**Maximum atomic spin moment and gap between filled and empty levels of point defects in crystals that contain nitrogen**

The table lists the maximum atomic spin moment and gap between filled and empty levels of 10 point defects in crystals that contain nitrogen, all calculated with HSE06@PBE in GPAW. The crystal structures had been relaxed with PBEsol before these calculations.

```
crystal	crystal structure	defect	max. spin moment of an atom (μB)	gap between filled and empty levels (eV)
Si3Ge3N8	R3	6.25% C	0.22	2.214
AlN	wurtzite	H interstitial, cell of 49 atoms	0.19	2.172
Ge3N4	P6_3/m	6.25% C	0.25	2.043
SiGeN2O	P2_1	16.7% F	0.22	1.628
Mg2GeSnN4	Pc	Sn vacancy, cell of 31 atoms	0.29	1.423
B3PN2	Cm	O-doped, cell of 36 atoms	0.14	1.345
Al2GaN3	Cmc2_1	Al vacancy (site 1 of 2), cell of 47 atoms	0.23	0.949
AlGa2N3	Imm2	Ga vacancy, cell of 29 atoms	0.23	0.887
InAlN2	Cm	In vacancy, +1% biaxial strain in the (10-10) plane, cell of 31 atoms	0.23	0.887
B3P2N	Cmc2_1	O-doped, cell of 48 atoms	0.11	0.869
```

No crystal in the table exceeds the maximum atomic spin moment of the Sn vacancy in Mg2GeSnN4, and none falls below that of O-doped B3P2N. Across the table, the maximum atomic spin moment and the gap between filled and empty levels vary without a clear connection. The 4 crystals that contain germanium have a mean maximum atomic spin moment of 0.24 μB, the others one of 0.19 μB.